**Table of volume per atom and density: crystals that contain silicon**

For 10 crystals that contain silicon, the table shows volume per atom and density. These are results of revPBE calculations run in SIESTA 5.4.2. These calculations say nothing about whether each crystal can be made. Some have only ever existed on paper.

| crystal | volume per atom (Å³) | density (g/cm³) |
|---|---|---|
| TaSiC2 (P6_3mc) | 12.61 | 7.67 |
| ZrSi2N4 (Pm) | 12.61 | 3.83 |
| CoSi2 (fluorite) | 13.05 | 4.88 |
| Ni3PtSi4 (Pm) | 13.20 | 7.60 |
| TiCoSi (P-62m) | 13.21 | 5.65 |
| NiPtSiGe (Pmn2_1) | 14.95 | 9.84 |
| PtSi (Pnma) | 15.61 | 11.87 |
| YRe2SiC (Cmcm) | 15.89 | 10.48 |
| Y2Re4SiGeC2 (Amm2) | 16.24 | 10.71 |
| ZrHf3Si2Ge2 (Pm) | 18.27 | 9.41 |

- A higher density tends to go with a larger volume per atom, though not in every case.
- PtSi goes against this. Its density is higher than that of ZrHf3Si2Ge2 (11.87 g/cm³ against 9.41 g/cm³), yet its volume per atom is smaller (15.61 Å³ against 18.27 Å³).
- Likewise for TaSiC2 and TiCoSi. The density of TaSiC2 is higher (7.67 g/cm³ against 5.65 g/cm³), but its volume per atom is smaller (12.61 Å³ against 13.21 Å³).
- To get the density, divide the mean atomic mass by the volume per atom. If these are in u and Å³, a factor of 1.6605 converts the result to g/cm³.
- Among the crystals, the 3 that contain germanium average 16.49 Å³ in volume per atom. The others average 13.74 Å³.